The table collects calculated ionisation energy, electron affinity and minimum direct gap for 16 films that contain oxygen. The method was HSE06, and the program VASP. The crystal structures had been relaxed beforehand with another method, r2SCAN.

```
crystal,crystal structure,film,ionisation energy (eV),electron affinity (eV),minimum direct gap (eV)
TiGeO4(010),Cmmm,12.9 Å,8.9,5.980,2.9
ThSiO4(110),I4_1/amd,7.6 Å,8.0,2.376,5.7
SnO2(0001),P3_221,10.4 Å,8.5,5.126,3.4
V2O5(010),Pmmn,5.8 Å,7.6,4.805,3.2
PbHBrO(100),Pnma,3.6 Å,6.6,2.955,3.8
LaLuO3(11-20),P3m1,5.6 Å,4.9,1.319,4.0
Cu2O(311),Pn-3m,7.6 Å,5.7,4.968,0.9
LiTaO3(11-20),R3c,10.4 Å,7.9,2.880,5.0
ThSO(100),P4/nmm,3.9 Å,7.2,2.742,4.7
CaWO4(101),I4_1/a,14.2 Å,7.2,1.491,5.7
HfNbO4(100),P-42_1m,9.6 Å,4.5,3.488,1.0
PbO2(100),rutile,5.0 Å,8.7,6.862,1.9
ZrGeO4(010),P2_1/c,7.0 Å,8.6,4.051,4.5
V2Zn2O7(110),C2/m,15.1 Å,8.5,4.860,3.8
MgZnO2(11-20),R3m,4.9 Å,6.5,2.923,3.8
GeO2(001),P4_12_12,7.2 Å,9.2,5.194,4.0
```

On the whole, the electron affinity is smaller where the minimum direct gap is larger, though the tendency is not without exceptions. Compare GeO2(001) with HfNbO4(100). The minimum direct gap of GeO2(001) is 4.0 eV, that of HfNbO4(100) 1.0 eV, and yet the electron affinity of GeO2(001) (5.194 eV) is larger than that of HfNbO4(100) (3.488 eV).